## Point defects in crystals that contain tantalum compared by distance to the site's neighbours, maximum gap near the Fermi level and change in volume per atom

Calculations with r2SCAN, run in the unnamed code, supplied the distance to the site's neighbours, maximum gap near the Fermi level and change in volume per atom of the 15 point defects in crystals that contain tantalum collected in the table below.

\begin{tabular}{lrrrrr}
\hline
crystal & crystal structure & defect & mean distance to neighbours (Å) & max. gap near the Fermi level (eV) & change in volume (\%) \\
\hline
TaNbP2 & Pc & Te-doped, cell of 32 atoms & 2.67 & 0.204 & 2.06 \\
Ta3NbN4O4 & Cm & 8.33\% C & 2.00 & 1.219 & 0.66 \\
Ta3N5 & Cmcm & Zr-doped, cell of 48 atoms & 2.17 & 1.671 & 0.79 \\
Ta2NiO6 & P4\_2/mnm & Al-doped, cell of 36 atoms & 1.96 & 1.818 & -1.22 \\
Mg2TaN3 & C2/m & Sn-doped, cell of 36 atoms & 2.18 & 1.886 & 0.92 \\
TaGaO4 & P2/c & Se-doped, cell of 24 atoms & 2.39 & 2.287 & 6.47 \\
TaNbO5 & Immm & Ti-doped, cell of 28 atoms & 1.93 & 2.338 & -0.73 \\
MgTa2O6 & P4\_2/mnm & S-doped, cell of 36 atoms & 2.32 & 2.397 & 3.34 \\
LuYTa2O8 & C2 & 12.5\% N & 2.00 & 2.656 & 1.61 \\
Ta2O5 & Pmmn & 6.25\% Sb & 1.98 & 2.823 & -0.20 \\
Ba3SrTa2O9 & P6\_3/m & S-doped, cell of 30 atoms & 2.67 & 3.393 & 1.80 \\
ScTaO4 & Pc & 6.25\% F & 2.15 & 3.394 & 0.54 \\
YTaO4 & C2/c & Zr-doped, cell of 24 atoms & 2.25 & 3.841 & -2.50 \\
Li7TaO6 & R3 & Se-doped, cell of 56 atoms & 2.38 & 3.852 & 4.41 \\
Li2TaNbO6 & R3 & Sn-doped, cell of 40 atoms & 2.05 & 3.856 & 0.61 \\
\hline
\end{tabular}

No consistent relation between the change in volume per atom and the maximum gap near the Fermi level emerges from these values. The largest maximum gap near the Fermi level in the table belongs to Sn-doped Li2TaNbO6, at 3.856 eV, while Te-doped TaNbP2 sits at the other end with 0.204 eV.